Calculated minimum direct gaps for crystals that contain potassium

We calculated the minimum direct gaps of 9 crystals that contain potassium with HSE06@PBE in GPAW 26.7.0, and the table collects the results. The structures used here had first been relaxed with r2SCAN. The formula alone fixes the mean atomic mass, so this column is not a calculated result.

```
crystal            minimum direct gap (eV)  mean atomic mass (u)
K2PtBr6 (Fm-3m)                      2.097                  83.6
K3LaBr6 (Fm-3m)                      4.854                  73.6
K2PtCl4 (P4/mmm)                     3.344                  59.3
KSn2BiO6 (P4/mmm)                    4.347                  58.1
KSn2Cl5 (I4/mcm)                     3.893                  56.7
K2SnCl6 (P2_1/c)                     4.223                  45.5
K3SiCl7 (P4/mbm)                     4.786                  35.8
K2MgCl4 (I4/mmm)                     6.552                  34.9
K3SeO4F (I4/mcm)                     6.278                  31.0
```

Crystals with a higher mean atomic mass mostly have a smaller minimum direct gap. The tendency does not hold for K3LaBr6 and KSn2Cl5. Although K3LaBr6 has the higher mean atomic mass, 73.6 u compared with 56.7 u, its minimum direct gap of 4.854 eV is larger than the 3.893 eV of KSn2Cl5.